# Mean nearest-neighbour distance, formation energy and shear modulus for a set of crystals of space group Cm

The table below lists the mean nearest-neighbour distance, formation energy and shear modulus of 6 crystals of space group Cm, as calculated with PET-OMat-S in UPET 0.3.1. Unlike the other columns, the mean atomic mass is obtained from the formula alone and was not calculated.

| crystal | mean atomic mass (u) | mean nearest-neighbour distance (Å) | formation energy (eV/atom) | shear modulus (GPa) |
|---|---|---|---|---|
| Nb3Si3C5 | 38.5 | 1.9398 | 0.1404 | 126.66 |
| GeSn6C5 | 70.4 | 2.2420 | 0.7548 | 64.29 |
| Zr2Hf2CN3 | 74.2 | 2.2707 | -1.6397 | 145.78 |
| In8SbP7 | 78.6 | 2.5917 | -0.1946 | 28.30 |
| Fe3CoPt3 | 116.0 | 2.5994 | -0.1301 | 60.79 |
| Ir3Te5Se | 143.7 | 2.6205 | -0.2872 | 41.89 |

Crystals with a higher shear modulus are generally found to have a smaller mean nearest-neighbour distance, although the trend is not followed in every case. The trend does not hold for Zr2Hf2CN3 and Nb3Si3C5: although Zr2Hf2CN3 has the higher shear modulus of the two (145.78 GPa against 126.66 GPa), its mean nearest-neighbour distance of 2.2707 Å is larger than the 1.9398 Å of Nb3Si3C5. A mean shear modulus of 112.24 GPa is obtained for the 3 crystals that contain carbon, and one of 43.66 GPa for the rest.